The table lists the density and volume per atom of 15 crystals of space group R3m, calculated with rev-vdW-DF2 in VASP. Mean atomic masses were determined from the formulae and are not outputs of the calculations.

```
crystal     mean atomic mass (u)  density (g/cm³)  volume per atom (Å³)
NiICl                      73.68            5.104                  24.0
InGeSbS4                   62.49            4.593                  22.6
Ga2Ge3Te6                 102.09            6.218                  27.3
Ga2Ge3Se6                  75.56            5.522                  22.7
Ga2Ge3S6                   49.97            4.112                  20.2
NbSiC2                     36.25            4.734                  12.7
MoH3F3                     22.28            4.425                   8.4
GeAs2Te3S                  91.05            5.879                  25.7
SnSb2Te2S2                 97.36            5.773                  28.0
Co2PCl                     46.07            4.624                  16.5
GePbTeC                   104.86            8.037                  21.7
AlBSbP                     47.63            4.251                  18.6
Si4Ge4PbC                  62.21            4.925                  21.0
In4SnC2                    86.00            6.560                  21.8
GaAuO2                     74.67            9.142                  13.6
```

The highest density in the table is found for GaAuO2 (9.142 g/cm³), the lowest for Ga2Ge3S6 (4.112 g/cm³). A higher density mostly goes with a higher mean atomic mass.

The tendency does not hold for GaAuO2 compared with SnSb2Te2S2. With density values of 9.142 g/cm³ and 5.773 g/cm³, their mean atomic masses are 74.67 u and 97.36 u, so the mean atomic mass of GaAuO2 is lower. SnSb2Te2S2 is less dense than GaAuO2 although its atoms are heavier. This is because they take up more room, 28.0 Å³ per atom against 13.6 Å³, and density is mean atomic mass divided by volume per atom. A steady increase of the density is seen when one element is replaced by the next in its group: Ga2Ge3S6 4.112 g/cm³, Ga2Ge3Se6 5.522 g/cm³, Ga2Ge3Te6 6.218 g/cm³.